Take 7 crystals that contain nickel. Their band gap, volume per atom and effective electron mass were worked out with PBE in the unnamed code, and that is what the table shows. The mean atomic mass isn't a result of the calculations. It follows directly from the formula.

```
crystal,band gap (eV),mean atomic mass (u),volume per atom (Å³),electron mass (mₑ)
TiNiSi (half-Heusler),0.764,44.88,14.5,0.918
TiNiGe (half-Heusler),0.644,59.73,15.2,0.938
TiZnNiO4 (Imma),0.551,33.71,10.8,1.024
Ti2GaNi2P (R3m),0.498,52.30,14.6,0.989
Ni3SO6 (R3),0.469,30.41,9.5,3.490
Rb2NiTe2 (Immm),0.384,96.97,34.9,0.547
Zr4NiPd3Sn4 (P-43m),0.330,101.47,21.2,0.503
```

On the whole, the larger the effective electron mass, the lower the mean atomic mass, as a rule rather than without fail. An exception is TiNiGe: its effective electron mass is larger than that of TiNiSi (0.938 mₑ against 0.918 mₑ), yet its mean atomic mass is higher (59.73 u against 44.88 u). Ni3SO6 comes out with the largest effective electron mass in the table, 3.490 mₑ, while Zr4NiPd3Sn4 has the smallest, 0.503 mₑ.